## A table of change in volume per atom and distance to the site's neighbours for lead-doped crystals that contain molybdenum

What we had here were 9 lead-doped crystals that contain molybdenum, and for each of them we calculated the change in volume per atom and distance to the site's neighbours with r2SCAN, using VASP.

```
crystal	crystal structure	defect	change in volume (%)	mean distance to neighbours (Å)
Mo3Sn	Pm-3n	Pb-doped, cell of 32 atoms	0.43	2.8790
Al5Mo	P6_322	Pb-doped, cell of 36 atoms	2.22	2.8739
GaMo3	Pm-3n	Pb-doped, cell of 32 atoms	1.73	2.8508
Mo	bcc	Pb-doped, cell of 32 atoms	1.30	2.8377
WMoSi3Ge	P4mm	Pb-doped, cell of 24 atoms	6.16	2.8295
TaNbMo2P4	Amm2	Pb-doped, cell of 24 atoms	4.68	2.6980
MoP	WC type	Pb-doped, cell of 36 atoms	3.46	2.6616
MoN	P6_3/mmc	Pb-doped, cell of 32 atoms	3.62	2.4026
TiMoC2	R-3m	Pb-doped, cell of 28 atoms	3.60	2.3174
```

When we lined up distance to the site's neighbours against change in volume per atom, the crystals with a larger distance to the site's neighbours mostly had a smaller change in volume per atom, though not in every case. Pb-doped WMoSi3Ge and Pb-doped TiMoC2 were among the cases that broke the trend. With 2.8295 Å, Pb-doped WMoSi3Ge had a distance to the site's neighbours that was larger than the 2.3174 Å of Pb-doped TiMoC2, and still its change in volume per atom of 6.16 % was larger than the 3.60 % of Pb-doped TiMoC2. Pb-doped GaMo3 had a distance to the site's neighbours of 2.8508 Å and Pb-doped WMoSi3Ge one of 2.8295 Å, nearly equal, yet the change in volume per atom of Pb-doped GaMo3 was 1.73 % and that of Pb-doped WMoSi3Ge was 6.16 %. Pb-doped Mo3Sn stood out with the largest distance to the site's neighbours of the set, 2.8790 Å, and Pb-doped TiMoC2 with the smallest distance to the site's neighbours, 2.3174 Å.